Crystals of space group P6_3/mmc: volume per atom, density and formation energy

The 7 crystals of space group P6_3/mmc in the table are listed with their volume per atom, density and formation energy. These were obtained from calculations with SevenNet-0 in SevenNet. The column of mean atomic mass is derived from the formula and is not a result of the calculations.

\begin{tabular}{lrrrr}
\hline
crystal & volume per atom (Å³) & mean atomic mass (u) & density (g/cm³) & formation energy (eV/atom) \\
\hline
BaTiS3 & 23.56 & 56.3 & 3.966 & -1.689 \\
CaAgAs & 22.62 & 74.3 & 5.452 & -0.767 \\
Co2Si & 10.64 & 48.7 & 7.592 & -0.424 \\
Pt2Sb3 & 22.87 & 151.1 & 10.972 & -0.412 \\
Nb2Al & 17.37 & 70.9 & 6.781 & -0.243 \\
MnCoSn & 14.73 & 77.5 & 8.740 & -0.005 \\
MnWSn & 16.96 & 119.2 & 11.665 & 0.540 \\
\hline
\end{tabular}

A higher formation energy generally goes with a higher density. Compare Nb2Al with Co2Si: the formation energy is -0.243 eV/atom and -0.424 eV/atom, so Nb2Al has the higher formation energy. The density of Nb2Al (6.781 g/cm³) is nevertheless lower than that of Co2Si (7.592 g/cm³). Highest value of density: MnWSn, 11.665 g/cm³. Lowest value: BaTiS3, 3.966 g/cm³.